### Calculated bulk modulus and Young's modulus of crystals of three elements

Calculations with PET-OMat-S in UPET give the bulk modulus and Young's modulus of the 13 crystals of three elements listed below. The mean atomic mass is not a calculated result. It follows directly from the formula.

| crystal | structure | bulk modulus (GPa) | Young's modulus (GPa) | mean atomic mass (u) |
|---|---|---|---|---|
| CoNi2Cu2 | R-3m | 173 | 194.8 | 61 |
| V3In2N | P4_132 | 155 | 172.5 | 66 |
| Ni3Pt3Pb2 | P-4m2 | 155 | 124.5 | 147 |
| AgAu3Sn4 | P2/m | 69 | 51.9 | 147 |
| Zn3SeS2 | Imm2 | 64 | 81.2 | 57 |
| MoTeO6 | P4/mmm | 179 | 319.3 | 40 |
| AlRu2O4 | spinel | 208 | 88.7 | 42 |
| Fe7CoB4 | Cmm2 | 235 | 319.2 | 41 |
| SiPb3Se | P3m1 | 26 | 25.4 | 146 |
| BaZrGa6 | P4/mmm | 55 | 75.5 | 81 |
| Ni2AuIr | Pmmm | 192 | 204.4 | 127 |
| Ti2CrN3 | I4/mmm | 244 | 356.0 | 32 |
| CrAl8W | C2/m | 112 | 163.6 | 45 |

The Young's modulus and the bulk modulus tend to rise together: a higher Young's modulus usually comes with a higher bulk modulus. CoNi2Cu2 and AlRu2O4 go against the tendency. With 194.8 GPa against 88.7 GPa, the Young's modulus of CoNi2Cu2 is higher, while its bulk modulus, 173 GPa, is lower than that of AlRu2O4, 208 GPa. The bulk modulus ranges from 26 GPa for SiPb3Se to 244 GPa for Ti2CrN3.